We calculated the Fermi velocity, formation energy and density of 9 crystals that contain niobium with WC in SIESTA, and the table collects the results.

```json
[
  {"crystal": "Nb3Ag", "structure": "Cu3Au type", "mean Fermi velocity (×10⁵ m/s)": 3.77, "formation energy (eV/atom)": 0.24, "density (g/cm³)": 9.19},
  {"crystal": "NbSiGeC", "structure": "R3m", "mean Fermi velocity (×10⁵ m/s)": 4.64, "formation energy (eV/atom)": 0.31, "density (g/cm³)": 5.08},
  {"crystal": "TaNb3", "structure": "Fm-3m", "mean Fermi velocity (×10⁵ m/s)": 5.33, "formation energy (eV/atom)": 0.00, "density (g/cm³)": 10.78},
  {"crystal": "Nb3Ag", "structure": "Cmmm", "mean Fermi velocity (×10⁵ m/s)": 4.46, "formation energy (eV/atom)": 0.05, "density (g/cm³)": 9.21},
  {"crystal": "HfNbN2", "structure": "P-6m2", "mean Fermi velocity (×10⁵ m/s)": 4.70, "formation energy (eV/atom)": -1.79, "density (g/cm³)": 11.30},
  {"crystal": "TiNbCN", "structure": "P3m1", "mean Fermi velocity (×10⁵ m/s)": 2.47, "formation energy (eV/atom)": -0.97, "density (g/cm³)": 6.52},
  {"crystal": "NbVC2", "structure": "R-3m", "mean Fermi velocity (×10⁵ m/s)": 4.85, "formation energy (eV/atom)": -0.57, "density (g/cm³)": 6.97},
  {"crystal": "NbW3", "structure": "Cmmm", "mean Fermi velocity (×10⁵ m/s)": 7.42, "formation energy (eV/atom)": -0.05, "density (g/cm³)": 16.48},
  {"crystal": "NbMo3", "structure": "Cmmm", "mean Fermi velocity (×10⁵ m/s)": 7.20, "formation energy (eV/atom)": -0.06, "density (g/cm³)": 9.89}
]
```

The highest Fermi velocity belongs to NbW3, at 7.42 ×10⁵ m/s. The lowest belongs to TiNbCN, at 2.47 ×10⁵ m/s. Crystals with a higher density mostly have a higher Fermi velocity as well. Nb3Ag (Cu3Au type) and NbSiGeC go against this tendency: Nb3Ag (Cu3Au type) has the higher density (9.19 g/cm³ against 5.08 g/cm³), yet its Fermi velocity, 3.77 ×10⁵ m/s, is lower than that of NbSiGeC, 4.64 ×10⁵ m/s. Nb3Ag (Cmmm) and NbVC2 form a further exception: Nb3Ag (Cmmm) has the higher density (9.21 g/cm³ against 6.97 g/cm³), yet its Fermi velocity of 4.46 ×10⁵ m/s is lower than the 4.85 ×10⁵ m/s of NbVC2.